Here are 7 crystals that contain cobalt. Their maximum atomic spin moments were calculated with OFR2 in VASP. The structures were relaxed with r2SCAN beforehand. Only the mean atomic mass is not a calculated value. It follows from the formula.

| crystal | max. spin moment of an atom (μB) | mean atomic mass (u) |
|---|---|---|
| CoNi3 (Cu3Au type) | 1.718 | 58.8 |
| Fe4Co2SiGe (P-4m2) | 2.703 | 55.2 |
| Co2B (Fddd) | 1.177 | 42.9 |
| Co2B (Pnma) | 1.051 | 42.9 |
| Mn2Co4PbSb (P4/mmm) | 3.506 | 84.3 |
| CoPt3 (Cu3Au type) | 2.124 | 161.0 |
| Co2B (I4/mcm) | 1.170 | 42.9 |

Mn2Co4PbSb has the largest maximum atomic spin moment (3.506 μB), Co2B (Pnma) the smallest (1.051 μB). A larger maximum atomic spin moment usually goes with a higher mean atomic mass. Compare Fe4Co2SiGe and CoNi3: the maximum atomic spin moment of Fe4Co2SiGe is larger (2.703 μB against 1.718 μB), while its mean atomic mass is lower (55.2 u against 58.8 u). The maximum atomic spin moment averages 1.133 μB over the 3 crystals that contain boron and 2.513 μB over the rest.